Calculated formation energy, density of states near the Fermi level and volume per atom of crystals of space group I-4m2 that contain nitrogen

Given below are formation energy, density of states near the Fermi level and volume per atom of 12 crystals of space group I-4m2 that contain nitrogen, as calculated with PBE using VASP 6.6.1.

```
crystal    formation energy (eV/atom)  DOS within 0.2 eV of the Fermi level (states/eV per atom)  volume per atom (Å³)
In5As2N3                        0.141                                                       0.16                20.755
B3SbN2                          0.096                                                       0.21                 9.971
Al3Sb2N                        −0.086                                                       0.21                21.589
Ga2SbAsN2                       0.268                                                       0.29                17.806
Ga3BiN2                        −0.054                                                       0.33                17.596
Al2InSb2N                      −0.011                                                       0.36                23.082
In5Sb3N2                        0.258                                                       0.39                26.873
Ti4CN                          −0.982                                                       0.55                13.091
TiMoN                          −0.816                                                       0.57                12.063
MnMoN                          −0.241                                                       0.58                11.114
TiAlN                          −0.756                                                       0.69                12.012
TiSiN                          −0.544                                                       0.74                11.420
```

The highest formation energy is found for Ga2SbAsN2 (0.268 eV/atom), the lowest for Ti4CN (−0.982 eV/atom). A tendency is seen: as the formation energy rises, the density of states near the Fermi level mostly falls.

The trend is not followed by In5Sb3N2 and Al3Sb2N. The formation energy of In5Sb3N2 is higher (0.258 eV/atom, against −0.086 eV/atom for Al3Sb2N), while the density of states near the Fermi level of In5Sb3N2, at 0.39 states/eV per atom, is higher than the 0.21 states/eV per atom of Al3Sb2N. A further exception is found for TiSiN and Ti4CN: TiSiN has the higher formation energy (−0.544 eV/atom against −0.982 eV/atom), yet its density of states near the Fermi level is higher than that of Ti4CN (0.74 states/eV per atom against 0.55 states/eV per atom). A mean formation energy of −0.774 eV/atom is found for the 4 crystals that contain titanium, against 0.046 eV/atom for the rest.